Defect formation energy and outward shift of the neighbours of nitrogen vacancies

For 10 nitrogen vacancies, the defect formation energy and outward shift of the neighbours were calculated with PBEsol. The calculations were run in VASP, and the results are collected in the table.

| crystal | crystal structure | defect | defect formation energy (eV) | mean outward shift of neighbours (Å) |
|---|---|---|---|---|
| W2Mo3N5 | P-6m2 | N vacancy (next to 6 Mo), cell of 39 atoms | 0.628 | -0.014 |
| AlGaAsN | R3m | N vacancy, cell of 27 atoms | 0.829 | -0.159 |
| AlIn2N3 | Imm2 | N vacancy (next to 1 Al), cell of 29 atoms | 2.255 | 0.210 |
| HfTaCN | R3m | N vacancy, cell of 27 atoms | 2.591 | 0.043 |
| HfTi3C2N2 | Pmm2 | N vacancy (site 1 of 2), cell of 31 atoms | 3.277 | 0.079 |
| Zr2Hf2TiN5 | C2/m | N vacancy (next to 2 Hf, 1 Ti and 3 Zr), cell of 29 atoms | 3.523 | 0.061 |
| ZrHfN2 | P-6m2 | N vacancy, cell of 35 atoms | 3.679 | 0.038 |
| TaNbVN3 | P3m1 | N vacancy (next to 3 Nb and 3 Ta), cell of 23 atoms | 4.752 | 0.010 |
| Ga2B3N5 | Cm | N vacancy (site 5 of 5), cell of 29 atoms | 4.799 | 0.200 |
| Ga3AlN4 | Pm | N vacancy (site 1 of 4), cell of 31 atoms | 4.899 | -0.035 |

The highest defect formation energy in the table is found for the N vacancy in Ga3AlN4 (4.899 eV), the lowest for the N vacancy in W2Mo3N5 (0.628 eV). In this table, outward shift of the neighbours and defect formation energy do not appear to be related in any clear way.

The defects are neutral, and their energies refer to atoms exchanged with the pure elements.